## Computed band gaps, crystals that contain cadmium

I ran MS2 calculations in GPAW 26.7.0 for 9 crystals that contain cadmium and collected their band gaps in the table below. Before these calculations I had relaxed all crystal structures with PBEsol. The mean atomic mass in the table is not a calculated result. It follows from the formula.

| crystal | structure | mean atomic mass (u) | band gap (eV) |
|---|---|---|---|
| CdGeN2 | P3m1 | 53 | 0.0 |
| MgZn2CdSe4 | P3m1 | 73 | 1.4 |
| CdSiN2 | P3m1 | 42 | 0.0 |
| Al2CdTe2Se2 | P1 | 83 | 0.8 |
| CdTe | zinc blende | 120 | 1.0 |
| Zn5CdS6 | P3m1 | 53 | 2.0 |
| CdS2 | Pa-3 | 59 | 1.7 |
| ZnCdTe2 | P-4m2 | 108 | 1.2 |
| CaCdAsI | Pmm2 | 89 | 1.4 |

Mean band gap: 1.5 eV for the 3 crystals that contain zinc, 0.8 eV for the others. The band gap and the mean atomic mass do not appear to be related in any clear way here.